The table lists the minimum optical phonon frequency, maximum zone-centre phonon frequency without LO shift and volume per atom of 13 crystals of space group I4mm, calculated with PET-OMAD-S in UPET. The mean atomic mass comes from the formula, not from the calculations.

```
crystal     min. optical phonon at Γ (cm⁻¹)  mean atomic mass (u)  max. phonon at Γ, no LO shift (cm⁻¹)  volume per atom (Å³)
HfWO5                                  -168                 63.19                                  1019                19.172
WMoO5                                   -97                 51.40                                   934                17.468
NaYZnN2                                 121                 41.06                                   792                14.879
Ti2NbCN2                                178                 38.11                                   692                 9.949
Hf2NbCN2                                122                 81.65                                   613                11.355
Zr2NbCN2                                155                 52.56                                   612                11.626
LaScGaN3                               -177                 49.27                                   609                13.302
VW3Si7Ge                                138                 72.64                                   416                13.371
SrAuSi3                                  99                 73.77                                   371                19.000
ZnSnPb3S5                              -141                 96.60                                   320                23.900
WSiSe5                                  -43                 86.68                                   285                39.726
SnPb4Te2S3                              -31                129.89                                   203                28.336
In2AuSn2                                 21                132.81                                   116                23.792
```

The mean atomic mass and the volume per atom tend to increase together across the table. An exception is Hf2NbCN2: its mean atomic mass is higher than that of WMoO5 (81.65 u against 51.40 u), yet its volume per atom is smaller (11.355 Å³ against 17.468 Å³).

The comparison of Zr2NbCN2 with NaYZnN2 runs counter to the tendency as well: a higher mean atomic mass, 52.56 u as opposed to 41.06 u, goes with a volume per atom that is smaller, 11.626 Å³ as opposed to 14.879 Å³. In the table, the largest volume per atom belongs to WSiSe5 (39.726 Å³) and the smallest volume per atom to Ti2NbCN2 (9.949 Å³). A negative entry in the table of phonon frequencies stands for an imaginary frequency and indicates that the structure is unstable in this form.